Maximum atomic spin moment and gap between filled and empty levels of point defects in crystals that contain phosphorus

Listed here are the maximum atomic spin moment and gap between filled and empty levels of 6 point defects in crystals that contain phosphorus. All values were obtained from LDA calculations run in GPAW. All structures were relaxed with r2SCAN before these calculations were carried out.

```
crystal     crystal structure                                      defect  max. spin moment of an atom (μB)  gap between filled and empty levels (eV)
GaP               zinc blende                                    6.25% Se                             0.169                                      0.09
NbPO5                  P4/nmm                  Sn-doped, cell of 28 atoms                             0.370                                      0.00
AlGa4InP6                P3m1                  Ti-doped, cell of 36 atoms                             0.568                                      0.00
AlIn4As3P2                R3m  In vacancy (site 1 of 4), cell of 29 atoms                             0.134                                      0.00
BPO4                      I-4            P interstitial, cell of 31 atoms                             0.306                                      0.77
AlPS4                     I-4          Al-on-P antisite, cell of 30 atoms                             0.212                                      0.16
```

No clear relation between gap between filled and empty levels and maximum atomic spin moment is seen in this table.